### Surface energy, ionisation energy and mean nearest-neighbour distance for a set of films with (010) faces

Calculations with PBE in VASP provide the surface energy, ionisation energy and mean nearest-neighbour distance of the 12 films with (010) faces shown in the table below.

| crystal | crystal structure | film | surface energy (J/m²) | ionisation energy (eV) | mean nearest-neighbour distance (Å) |
|---|---|---|---|---|---|
| MgZn2CdTe4(010) | Cm | 6.7 Å | 0.3 | 5.353 | 2.681 |
| TaNO(010) | P2_1/c | 10.1 Å | 3.0 | 3.248 | 1.995 |
| Al3GaAs3P(010) | Cm | 10.0 Å | 0.7 | 5.306 | 2.414 |
| ZnAs(010) | Pbca | 7.3 Å | 0.5 | 4.881 | 2.464 |
| In3AsP2(010) | Imm2 | 6.4 Å | 0.6 | 5.020 | 2.583 |
| LuTaO4(010) | Pc | 10.2 Å | 0.6 | 7.177 | 1.954 |
| MgMnS2(010) | Cm | 7.3 Å | 0.4 | 5.087 | 2.402 |
| GaInN2(010) | Cm | 6.8 Å | 1.3 | 5.492 | 1.966 |
| Si2GeN4(010) | P2_1/m | 6.0 Å | 2.3 | 6.168 | 1.698 |
| Zn6Se5S(010) | Cm | 12.1 Å | 0.3 | 5.753 | 2.405 |
| SiO2(010) | Pna2_1 | 10.7 Å | 1.9 | 8.059 | 1.602 |
| MgSiN2(010) | Pna2_1 | 13.0 Å | 1.9 | 5.471 | 1.808 |

Of the crystals in the table, 4 contain nitrogen. Their mean surface energy is 2.1 J/m², while that of the remaining crystals is 0.7 J/m². The surface energy and the mean nearest-neighbour distance move in opposite directions in most cases, though not in every pair of crystals. One departure concerns In3AsP2(010) and Zn6Se5S(010). With a surface energy of 0.6 J/m², In3AsP2(010) exceeds Zn6Se5S(010) (0.3 J/m²), while its mean nearest-neighbour distance, at 2.583 Å, is larger than that of Zn6Se5S(010), at 2.405 Å. The comparison of TaNO(010) with SiO2(010) likewise departs from the trend. Here TaNO(010) exhibits the higher surface energy (3.0 J/m² versus 1.9 J/m²), yet its mean nearest-neighbour distance of 1.995 Å is larger than the 1.602 Å found for SiO2(010).